Crystals of space group P4/mmm: computed median optical transition energy, extinction coefficient at 193 nm and reflectance at 589 nm

Below you will find median optical transition energy, extinction coefficient at 193 nm and reflectance at 589 nm of 11 crystals of space group P4/mmm. The numbers come from r2SCAN (shifted to the HSE06 gap) calculations run in VASP.

| crystal | median optical transition energy (eV) | extinction coefficient at 193 nm | reflectance at 589 nm (%) |
|---|---|---|---|
| Sr2SiGeO6 | 12.6 | 0.18 | 9.96 |
| SrCaSn2O6 | 10.5 | 0.20 | 9.43 |
| Ba2ZrHfO6 | 10.4 | 0.50 | 11.79 |
| SrCaZr2O6 | 9.8 | 0.45 | 11.07 |
| Ba2HfTiO6 | 9.4 | 0.51 | 14.12 |
| Ba2ZrTiO6 | 9.2 | 0.56 | 14.34 |
| Ca2ZrTiO6 | 8.6 | 0.68 | 12.84 |
| HfSnPb2O6 | 7.4 | 1.28 | 16.62 |
| TaAlPb2O6 | 7.3 | 2.03 | 17.63 |
| ZrSnPb2O6 | 7.2 | 1.26 | 16.97 |
| CsMg4AsN2 | 5.3 | 1.66 | 18.65 |

In most cases a higher extinction coefficient at 193 nm goes along with a higher reflectance at 589 nm. SrCaSn2O6 goes against this: its extinction coefficient at 193 nm is higher than that of Sr2SiGeO6 (0.20 against 0.18), yet its reflectance at 589 nm is lower (9.43 % against 9.96 %). Averaged over the 3 crystals that contain strontium, the reflectance at 589 nm is 10.15 %. The others average 15.37 %. Of all the crystals listed, CsMg4AsN2 has the highest reflectance at 589 nm (18.65 %) and SrCaSn2O6 the lowest (9.43 %).